# Crystals that contain indium: shear modulus, volume per atom and minimum optical phonon frequency

This table lists the shear modulus, volume per atom and minimum optical phonon frequency of 10 crystals that contain indium, calculated with PET-OMAD-S+D3(BJ) in UPET.

| crystal | structure | shear modulus (GPa) | volume per atom (Å³) | min. optical phonon at Γ (cm⁻¹) |
|---|---|---|---|---|
| Y2Sc3InN6 | C2/m | 125 | 12.1 | 126 |
| YSc2InN4 | C2/m | 121 | 12.0 | 127 |
| In2BN3 | Cmc2_1 | 95 | 11.1 | 107 |
| Al2Ga3InN6 | Cm | 89 | 11.5 | 94 |
| ScIn2N3 | Cmc2_1 | 42 | 14.7 | 90 |
| Al4In3As4P3 | R3m | 32 | 23.3 | 31 |
| In4SbAs2P | P-42m | 24 | 28.1 | 43 |
| AlIn4Sb3As2 | R3m | 22 | 29.8 | 26 |
| AlIn4Sb3P2 | R3m | 20 | 28.6 | 21 |
| AlInBiP | Pm | 19 | 27.2 | 21 |

For the 5 crystals that contain nitrogen, the minimum optical phonon frequency averages 109 cm⁻¹. The other crystals average 28 cm⁻¹. Across the table, the shear modulus mostly rises with the minimum optical phonon frequency, though not in every case. One case that departs from this is YSc2InN4, whose minimum optical phonon frequency of 127 cm⁻¹ exceeds the 126 cm⁻¹ of Y2Sc3InN6, while its shear modulus of 121 GPa is lower than the 125 GPa of Y2Sc3InN6.